Calculated mean nearest-neighbour distance, formation energy, band gap and density for crystals of three elements

Calculated values only: mean nearest-neighbour distance, formation energy, band gap and density of 17 crystals of three elements, obtained with VASP at the LAK level.

\begin{tabular}{lrrrrr}
\hline
crystal & structure & mean nearest-neighbour distance (Å) & formation energy (eV/atom) & band gap (eV) & density (g/cm³) \\
\hline
NbCo2Ir & Heusler & 2.648 & -0.20 & 0.00 & 11.71 \\
B3BiO6 & C2 & 1.451 & -2.35 & 4.29 & 4.91 \\
NbIr6Mo & P-6m2 & 2.740 & -0.53 & 0.00 & 18.50 \\
Be4Se3S & P-43m & 2.189 & -0.94 & 3.52 & 3.77 \\
KPt2Se3 & R-3m & 2.639 & -0.80 & 1.15 & 6.98 \\
TiPtGe2 & Pmn2\_1 & 2.600 & -0.44 & 0.00 & 9.39 \\
CoPtSi4 & P4/mmm & 2.353 & -0.28 & 0.00 & 7.12 \\
NbMo2N3 & P-6 & 2.051 & -0.63 & 0.00 & 7.95 \\
Al4Ni3Ag & Cmmm & 2.559 & -0.41 & 0.00 & 6.13 \\
Ti2Pb2O5 & P4/mmm & 2.156 & -2.36 & 0.00 & 7.60 \\
K2IBr & P4/mmm & 3.418 & -1.95 & 4.62 & 2.96 \\
KSbO3 & R-3 & 2.120 & -1.92 & 3.66 & 4.50 \\
Mo2Si3Ge & Amm2 & 2.613 & -0.27 & 0.00 & 6.88 \\
V2WC3 & P-62c & 2.152 & -0.10 & 0.00 & 9.03 \\
Ni2RuGe6 & P-3m1 & 2.508 & -0.02 & 0.00 & 7.32 \\
CsBaBr3 & Pnma & 3.310 & -2.48 & 4.90 & 4.06 \\
SrPtSi3 & I4mm & 2.604 & -0.58 & 0.00 & 6.56 \\
\hline
\end{tabular}

Of all entries, K2IBr has the largest mean nearest-neighbour distance (3.418 Å) and B3BiO6 the smallest (1.451 Å). The mean nearest-neighbour distance and the band gap do not follow each other in any clear way here. The mean nearest-neighbour distance hardly separates KSbO3 (2.120 Å) from V2WC3 (2.152 Å), yet the band gap does: 3.66 eV against 0.00 eV.